We tabulate the band gap and ionisation energy for 17 films with (0001) faces that contain oxygen. Every entry was calculated. The method is HSE06@PBE, and the program is GPAW. All structures had been relaxed with PBE before this step.

| crystal | crystal structure | film | band gap (eV) | ionisation energy (eV) |
|---|---|---|---|---|
| SiO2(0001) | P3_121 | 5.5 Å | 5.224 | 9.705 |
| GeO2(0001) | P3_121 | 9.6 Å | 5.095 | 9.624 |
| SnO2(0001) | P3_121 | 8.5 Å | 3.312 | 8.937 |
| ZnSnO3(0001) | R-3 | 9.5 Å | 3.583 | 8.300 |
| Ga2O3(0001) | – | 9 Å, Ga at the surface | 4.309 | 8.172 |
| Si2SO3(0001) | – | 7 Å, S at the surface | 4.035 | 7.964 |
| AlGaO3(0001) | R-3 | 8.9 Å | 5.233 | 7.885 |
| Al2O3(0001) | R-3c | 8.7 Å | 6.370 | 7.853 |
| MgSnO3(0001) | R-3 | 19.0 Å | 4.332 | 7.445 |
| In2O3(0001) | R-3c | 12.3 Å | 2.591 | 7.436 |
| GaInO3(0001) | R-3 | 19.1 Å | 3.040 | 7.434 |
| MgGeO3(0001) | R-3 | 13.9 Å | 5.325 | 7.146 |
| MgO(0001) | – | 11 Å, Mg at the surface | 4.878 | 6.863 |
| MgSiO3(0001) | R-3 | 13.7 Å | 5.573 | 6.484 |
| Rh2O3(0001) | R-3c | 9.3 Å | 1.646 | 6.018 |
| Y2O3(0001) | R-3c | 5.1 Å | 3.477 | 4.563 |
| LuGa3O6(0001) | – | 9 Å, Lu at the surface | 3.211 | 4.376 |

There is no clear trend of the band gap with the ionisation energy in this table. The largest band gap belongs to Al2O3(0001), with 6.370 eV. The smallest belongs to Rh2O3(0001), with 1.646 eV. Compare Si2SO3(0001) with Al2O3(0001). Their ionisation energies are close, 7.964 eV and 7.853 eV. Their band gaps are not, 4.035 eV and 6.370 eV. The 4 crystals that contain magnesium have a mean band gap of 5.027 eV. The remaining crystals average 3.933 eV.